This table holds the density and mean nearest-neighbour distance of 14 crystals of four elements, calculated with PBEsol in GPAW.

| crystal | structure | density (g/cm³) | mean nearest-neighbour distance (Å) |
|---|---|---|---|
| HfSi2CO8 | P3 | 3.433 | 1.5496 |
| CaMoPb2O6 | Fm-3m | 7.676 | 2.1377 |
| HfSi4GeN8 | I-4 | 5.228 | 1.7721 |
| BeHg2SeS2 | I-4m2 | 6.899 | 2.3793 |
| Na2ZnPbO4 | C222_1 | 5.092 | 2.0484 |
| HfTa6NbC4 | Cm | 13.997 | 2.1820 |
| PdPtTeS | Pmm2 | 8.683 | 2.4088 |
| ZnCu2PbSe4 | I-42m | 6.342 | 2.4374 |
| K2Na3CuSb2 | R3m | 3.247 | 2.9735 |
| Ba2TaAsO6 | Fm-3m | 7.358 | 2.1932 |
| K2Sn2TeC | P3m1 | 4.598 | 2.8078 |
| TaNbSiC | R3m | 9.405 | 2.3081 |
| HgPb4SeS4 | Cm | 7.922 | 2.6904 |
| Cd3HgSe2S2 | Pmm2 | 5.951 | 2.5678 |

Of all entries, HfTa6NbC4 comes out with the highest density (13.997 g/cm³). The lowest density is that of K2Na3CuSb2, at 3.247 g/cm³. The mean nearest-neighbour distance and the density do not appear to be related in any clear way here. Among the entries, 3 crystals contain tantalum. Their mean density is 10.253 g/cm³, while the others average 5.916 g/cm³. Some of these crystals exist only on paper, and calculations of this kind cannot show which of them can be made.